For this exercise, 7 crystals that contain nitrogen were calculated with LDA in VASP, and the table gives their entropy at 298 K and elastic constant C13.

| crystal | structure | entropy at 298 K (J/(K·mol of atoms)) | C13 (GPa) |
|---|---|---|---|
| Sr2NCl | R-3m | 31.4 | 37 |
| Ba2NCl | R-3m | 39.9 | 39 |
| ZnGeN2 | R-3m | 19.6 | 104 |
| Al2PN | P-4m2 | 16.6 | 107 |
| CdGeN2 | R-3m | 21.3 | 110 |
| AlN | wurtzite | 10.1 | 113 |
| ScAlN2 | P4/mmm | 15.0 | 139 |

If we order the crystals by entropy at 298 K, the elastic constant C13 mostly falls along the list. Not every pair follows this. Although Ba2NCl has a higher entropy at 298 K than Sr2NCl (39.9 J/(K·mol of atoms) against 31.4 J/(K·mol of atoms)), its elastic constant C13 is higher (39 GPa against 37 GPa). The entropy at 298 K ranges from 10.1 J/(K·mol of atoms) for AlN up to 39.9 J/(K·mol of atoms) for Ba2NCl. The 3 crystals that contain aluminium have a mean entropy at 298 K of 13.9 J/(K·mol of atoms). The others have a mean of 28.1 J/(K·mol of atoms).